## Mean nearest-neighbour distance and minimum direct gap across sheets that contain sulfur

Below are mean nearest-neighbour distance and minimum direct gap of 8 sheets that contain sulfur. None of the values is measured. They were computed in GPAW with PBEsol.

```
crystal      mean nearest-neighbour distance (Å)  minimum direct gap (eV)
Al4TeSeS2                                 2.4150                      1.2
CdSnP2S6                                  2.1894                      2.1
GeSnS2                                    2.4643                      1.5
HgPSeS2                                   2.1620                      1.7
Pt2SeS3                                   2.3936                      1.7
HfTiSe2S2                                 2.5011                      0.7
Ga2Sb2Te3S3                               2.4614                      0.5
Pb4TeSeS2                                 2.7613                      1.1
```

For mean nearest-neighbour distance, Pb4TeSeS2 leads with 2.7613 Å. HgPSeS2 comes last with 2.1620 Å. The mean nearest-neighbour distance and the minimum direct gap tend to move in opposite directions. Crystals with a larger mean nearest-neighbour distance mostly have a smaller minimum direct gap.

Compare Pb4TeSeS2 with Ga2Sb2Te3S3. The mean nearest-neighbour distance of Pb4TeSeS2 is larger, at 2.7613 Å against 2.4614 Å. The minimum direct gap of Pb4TeSeS2 is larger, at 1.1 eV against 0.5 eV. This breaks the trend. Compare GeSnS2 and Ga2Sb2Te3S3. Their mean nearest-neighbour distances are 2.4643 Å and 2.4614 Å, nearly equal. Their minimum direct gaps are 1.5 eV and 0.5 eV, clearly apart.